Below are 10 crystals of two elements with their Debye temperature and elastic constant C33. The values come from CHGNet 0.3.0 calculations in the chgnet package.

```
crystal,elastic Debye temperature (K),C33 (GPa)
Al2O3 (R-3),811.69,262
BP (wurtzite),451.30,199
HfO2 (P4_2/mnm),434.06,381
SnO2 (rutile),414.68,296
NbP (I4_1md),319.91,189
CuCl (wurtzite),213.51,82
Y2C (R-3m),177.77,36
CuAu (P4/mmm),145.32,137
CdAg (WC type),109.42,83
Au3Pd (P-6m2),86.10,132
```

The extremes of elastic constant C33 are HfO2 with 381 GPa and Y2C with 36 GPa. The Debye temperature and the elastic constant C33 tend to rise together. Compare Y2C with Au3Pd: the Debye temperature is 177.77 K and 86.10 K respectively, so Y2C has the higher Debye temperature, yet its elastic constant C33 is lower (36 GPa against 132 GPa). Splitting the table, the 3 crystals that contain oxygen average 313 GPa in elastic constant C33, while the others average 123 GPa.